# Computed density of states near the Fermi level and density, crystals of three elements

We calculate the density of states near the Fermi level and density of 12 crystals of three elements with GAM, using VASP, and collect the results in the table below. The formula gives the mean atomic mass, so no calculation enters it.

\begin{tabular}{lrrrr}
\hline
crystal & structure & mean atomic mass (u) & DOS within 0.2 eV of the Fermi level (states/eV per atom) & density (g/cm³) \\
\hline
CaCuSb & P6\_3/mmc & 75 & 0.1 & 5.12 \\
TiMoN & Imma & 53 & 0.6 & 7.19 \\
VMoN & Imma & 54 & 0.5 & 7.92 \\
SrIrAs & P6\_3/mmc & 118 & 0.8 & 8.11 \\
AlCuPd2 & I4/mmm & 76 & 0.4 & 8.81 \\
AlCuRu2 & Heusler & 73 & 1.3 & 9.10 \\
CuRuMo2 & Cmmm & 89 & 0.7 & 10.30 \\
InPd6Sn & Fm-3m & 109 & 0.6 & 10.68 \\
Hf2CN & Pnnm & 96 & 0.4 & 13.15 \\
WMoN & Imma & 98 & 0.5 & 13.36 \\
Ta2CuRu & Cmmm & 132 & 0.8 & 14.01 \\
AlCuPt2 & I4/mmm & 120 & 0.2 & 14.04 \\
\hline
\end{tabular}

The table places AlCuRu2 at one end of the density of states near the Fermi level range, with 1.3 states/eV per atom, and CaCuSb at the other, with 0.1 states/eV per atom. Sorting by density of states near the Fermi level does not bring the mean atomic mass values into any clear order. On average, the density of states near the Fermi level comes to 0.9 states/eV per atom for the 3 crystals that contain ruthenium and to 0.5 states/eV per atom for the rest.